### Calculated minimum optical phonon frequency and Debye temperature of crystals that contain aluminium

This table holds calculated values of the minimum optical phonon frequency and Debye temperature for 16 crystals that contain aluminium, obtained with PET-MAD-S 1.6 in UPET.

| crystal | min. optical phonon at Γ (cm⁻¹) | elastic Debye temperature (K) |
|---|---|---|
| GaAlN2 (P-4m2) | 264 | 753 |
| AlWN2 (R-3m) | 223 | 737 |
| TiAl6W (C2/m) | 152 | 562 |
| ScAlGaN3 (I4mm) | 146 | 856 |
| Al6Ru (R-3) | 144 | 589 |
| AlMo6Ge (Pm-3) | 142 | 489 |
| BaAlGa (P-6m2) | 91 | 258 |
| Al3Sb2As (Imm2) | 68 | 307 |
| Al6GaSbAs6 (Cm) | 60 | 353 |
| Al2Sn (CdI2 type) | 52 | 141 |
| Ba3Al2In2 (Immm) | 46 | 185 |
| Al4Cu4Se7S (Imm2) | 46 | 302 |
| Al3Ga2InSb6 (P31m) | 45 | 250 |
| AlPt7 (Fm-3m) | 35 | 251 |
| AlCdAgTe3 (Cm) | 34 | 177 |
| Al2CdSnSb4 (Cm) | 32 | 217 |

- Where the Debye temperature is higher, the minimum optical phonon frequency is mostly higher too.
- An exception is AlPt7: its Debye temperature of 251 K is higher than that of Al2Sn (141 K), while its minimum optical phonon frequency of 35 cm⁻¹ is lower than that of Al2Sn (52 cm⁻¹).
- The same happens for ScAlGaN3 and AlWN2. Here ScAlGaN3 has the higher Debye temperature of the two, 856 K against 737 K for AlWN2, and yet its minimum optical phonon frequency is lower, at 146 cm⁻¹ compared with 223 cm⁻¹.
- GaAlN2 has the highest minimum optical phonon frequency in the table, 264 cm⁻¹, and Al2CdSnSb4 has the lowest, 32 cm⁻¹.